**Table of mean nearest-neighbour distance, effective electron mass and maximum zone-centre phonon frequency without LO shift for crystals that contain sodium**

For 7 crystals that contain sodium we calculated the mean nearest-neighbour distance, effective electron mass and maximum zone-centre phonon frequency without LO shift with PBE+D3, using SIESTA 5.4.2, and the results are collected in the following table.

| crystal | structure | mean nearest-neighbour distance (Å) | electron mass (mₑ) | max. phonon at Γ, no LO shift (cm⁻¹) |
|---|---|---|---|---|
| CsNaH2O2 | Pm | 1.52 | 0.490 | 3650 |
| NaI | rock salt | 3.20 | 0.277 | 125 |
| NaAgBrCl | R3m | 2.84 | 0.304 | 175 |
| CsNaF2 | P4/mmm | 2.80 | 0.531 | 257 |
| Na6CdBr8 | Fm-3m | 2.90 | 0.427 | 234 |
| KNaH2O2 | Pm | 1.47 | 0.479 | 3610 |
| Na6CdI8 | Fm-3m | 3.12 | 0.427 | 216 |

The effective electron mass and the maximum zone-centre phonon frequency without LO shift mostly rise together here. The tendency does not hold everywhere. Compare CsNaF2 and CsNaH2O2: the effective electron mass is 0.531 mₑ for CsNaF2 and 0.490 mₑ for CsNaH2O2, while the maximum zone-centre phonon frequency without LO shift is 257 cm⁻¹ for CsNaF2 and 3650 cm⁻¹ for CsNaH2O2, so the maximum zone-centre phonon frequency without LO shift of CsNaF2 is lower. CsNaH2O2 has the highest maximum zone-centre phonon frequency without LO shift here, 3650 cm⁻¹, while NaI has the lowest maximum zone-centre phonon frequency without LO shift, 125 cm⁻¹.

These calculations say nothing about whether every crystal here can be synthesised. Some of them are known only from calculations.